This section reports calculated work function and net spin moment per atom for 15 films that contain oxygen. All values come from PBEsol calculations carried out in VASP. The geometries used here are not relaxed with the same method as the properties. They come from an earlier relaxation with PBE.

| crystal | crystal structure | film | work function (eV) | net moment per atom (μB) |
|---|---|---|---|---|
| TiTaO4(100) | I-4m2 | 7.9 Å | 3.7 | 0.07 |
| Sr2VO4(001) | I4/mmm | 12.8 Å | 1.9 | 0.11 |
| TiVO4(100) | I-4m2 | 7.5 Å | 4.7 | 0.13 |
| Zn3NiO4(10-10) | – | 11 Å, Ni at the surface | 5.5 | 0.25 |
| TiRuO4(100) | Cmmm | 6.5 Å | 5.8 | 0.29 |
| V2SO3(100) | – | 9 Å, S at the surface | 5.9 | 0.33 |
| VO2(100) | P4_2/mnm | 13.7 Å | 5.8 | 0.34 |
| V2SeO3(100) | – | 9 Å, Se at the surface | 5.2 | 0.34 |
| SrMgFeO4(001) | – | 12 Å, Mg at the surface | 4.7 | 0.45 |
| SrCdFeO4(001) | – | 12 Å, Cd at the surface | 4.6 | 0.46 |
| SrFePbO4(001) | – | 12 Å, Pb at the surface | 3.7 | 0.47 |
| Sr2FeO4(001) | – | 12 Å, Sr at the surface | 2.6 | 0.48 |
| MoO2(100) | P4_2/mnm | 11.7 Å | 4.7 | 0.60 |
| MnO2(100) | rutile | 11.1 Å | 6.9 | 1.00 |
| FeO(101) | P4_2/mmc | 9.9 Å | 5.1 | 1.50 |

Within this set, knowing the net spin moment per atom of a crystal says little about its work function. If the table is divided according to whether the crystals contain strontium, the 5 that do have a mean work function of 3.5 eV and the rest 5.3 eV. At 6.9 eV, the work function of MnO2(100) exceeds that of every other entry, and at 1.9 eV, the work function of Sr2VO4(001) is below all the rest.